# Calculated band gaps for crystals of space group P-1

For this report, 11 crystals of space group P-1 were studied. Their band gaps, as calculated with rVV10 in VASP, are shown in the table. The mean atomic mass is included for comparison. It is found from the formula rather than from the calculations.

```
crystal         mean atomic mass (u)  band gap (eV)
AsH2C8SF3                       17.5            1.0
PdPtSe4O10                      48.6            0.6
Sn4Se3S                         93.0            0.0
CdH14C14N2Cl2O                  12.0            1.9
InTe                           121.2            0.0
PdPtTe4O10                      60.7            0.4
ZnH14C14N2Cl2O                  10.7            1.8
PdPtS4O10                       36.9            0.4
H12C20S                          8.6            0.8
H2C8SNF3                        13.4            2.2
H2C10SO2F4                      13.8            2.6
```

In most cases, a crystal with a higher mean atomic mass has a smaller band gap. H2C10SO2F4 departs from this tendency: its mean atomic mass is higher than that of H12C20S (13.8 u against 8.6 u), yet its band gap is larger (2.6 eV against 0.8 eV). H2C8SNF3 and ZnH14C14N2Cl2O also go against the tendency. Although H2C8SNF3 has a higher mean atomic mass than ZnH14C14N2Cl2O, at 13.4 u versus 10.7 u, the band gap of H2C8SNF3 is larger, with 2.2 eV against 1.8 eV for ZnH14C14N2Cl2O. For the crystals that contain carbon, 6 in total, the mean band gap is 1.7 eV. For the rest it is 0.3 eV. The series PdPtS4O10 0.4 eV, PdPtSe4O10 0.6 eV, PdPtTe4O10 0.4 eV changes only one element, which moves down a group of the periodic table. The band gap does not change in a single direction along it.